# Table of maximum zone-centre phonon frequency without LO shift, mean nearest-neighbour distance, minimum optical phonon frequency and formation energy for crystals that contain lead

Below are the maximum zone-centre phonon frequency without LO shift, mean nearest-neighbour distance, minimum optical phonon frequency and formation energy of 7 crystals that contain lead. All values were calculated with MACE-MPA-0 using MACE 0.3.16.

| crystal | structure | max. phonon at Γ, no LO shift (cm⁻¹) | mean nearest-neighbour distance (Å) | min. optical phonon at Γ (cm⁻¹) | formation energy (eV/atom) |
|---|---|---|---|---|---|
| SnPb2Se3 | P-3m1 | 162 | 3.072 | 37.6 | -0.5280 |
| GeSnPb4C4 | Imm2 | 428 | 2.325 | 27.1 | 1.0876 |
| HgPb4S5 | I-4m2 | 214 | 2.803 | -36.4 | -0.2981 |
| VPbS3 | P6_3/mmc | 345 | 2.535 | -110.1 | -0.5811 |
| Sr2RuPbO6 | I4/m | 470 | 2.142 | -110.4 | -1.8814 |
| La2TiPbO6 | I4/m | 703 | 2.102 | -205.6 | -2.8314 |
| SrTiSnPbO6 | Pmmm | 737 | 2.157 | -227.1 | -2.3891 |

Of all entries, SnPb2Se3 has the largest mean nearest-neighbour distance, at 3.072 Å, and La2TiPbO6 the smallest, at 2.102 Å. Mean nearest-neighbour distance and maximum zone-centre phonon frequency without LO shift tend to move in opposite directions here: a higher maximum zone-centre phonon frequency without LO shift mostly comes with a smaller mean nearest-neighbour distance. SrTiSnPbO6 and Sr2RuPbO6 go against this tendency. The maximum zone-centre phonon frequency without LO shift of SrTiSnPbO6 is higher (737 cm⁻¹ against 470 cm⁻¹), but its mean nearest-neighbour distance is larger (2.157 Å against 2.142 Å).

As is usual for phonon tables, imaginary frequencies appear with a negative sign. A structure with such a frequency is not stable in this form.